For this exercise we took 14 crystals that contain germanium and calculated their formation energy and Young's modulus with PET-OMat-S, using UPET 0.3.1. The results are in the table.

| crystal | structure | formation energy (eV/atom) | Young's modulus (GPa) |
|---|---|---|---|
| WMoSi3Ge | Amm2 | −0.2905 | 354.9 |
| HfTa2Si2Ge4 | P2 | −0.3365 | 238.3 |
| FeMoGe | P-62m | −0.0473 | 188.1 |
| Co2NiSiGe | P-6m2 | −0.2685 | 177.5 |
| VPtSiGe | Pm | −0.3837 | 167.2 |
| Ni2PtRuSi2Ge2 | P1 | −0.4366 | 162.5 |
| Ni3Pt5Si6Ge2 | Pm | −0.5246 | 155.8 |
| Pt4SiGe | I4_1/amd | −0.5474 | 146.1 |
| HfTaSiGe | P2_1/m | −0.4826 | 145.2 |
| Co3Ge2SeS | R3m | −0.1943 | 136.0 |
| Si3Ge10Sn3 | Imm2 | 0.0538 | 90.3 |
| SiGeSn2 | Cm | 0.0817 | 80.0 |
| ScGeSbSe4 | Cmme | −0.6395 | 74.3 |
| Mg4SiGe3 | Amm2 | 0.0022 | 47.1 |

We looked for a trend between the Young's modulus and the formation energy and did not find one in this table. Of all the crystals, WMoSi3Ge had the highest Young's modulus (354.9 GPa), while Mg4SiGe3 had the lowest (47.1 GPa). Whether all of these crystals can be made was not something these calculations revealed. Some of them are found only on paper.